# Calculated gap between filled and empty levels, defect formation energy and maximum atomic spin moment for point defects in crystals that contain selenium

The table below lists the gap between filled and empty levels, defect formation energy and maximum atomic spin moment of 6 point defects in crystals that contain selenium, calculated with r2SCAN in the unnamed plane-wave code.

| crystal | crystal structure | defect | gap between filled and empty levels (eV) | defect formation energy (eV) | max. spin moment of an atom (μB) |
|---|---|---|---|---|---|
| Ga2SeS2 | I4_1md | Ga vacancy, cell of 39 atoms | 0.789 | 3.8 | 0.33 |
| Ga2Se3 | I4_1md | Se-on-Ga antisite, cell of 40 atoms | 0.758 | 4.5 | 0.34 |
| CaFeSeO | Pnma | Fe interstitial, cell of 33 atoms | 0.452 | 3.5 | 3.28 |
| ZnAlInSe4 | I-4 | Al vacancy, cell of 34 atoms | 0.025 | 5.5 | 0.34 |
| Al4CdP4Se | R3m | Al vacancy (site 4 of 4), cell of 39 atoms | 0.000 | 5.3 | 0.17 |
| GaIn5Se6 | – | In vacancy (site 4 of 5), sheet, cell of 35 atoms | 0.000 | 2.8 | 0.12 |

At the top of the range for defect formation energy is the Al vacancy in ZnAlInSe4, with 5.5 eV. At the bottom is the In vacancy in GaIn5Se6, with 2.8 eV. In this table there is no clear relation between the maximum atomic spin moment and the defect formation energy. Of the crystals in the table, 3 contain gallium. Their mean defect formation energy is 3.7 eV, whereas that of the rest is 4.8 eV.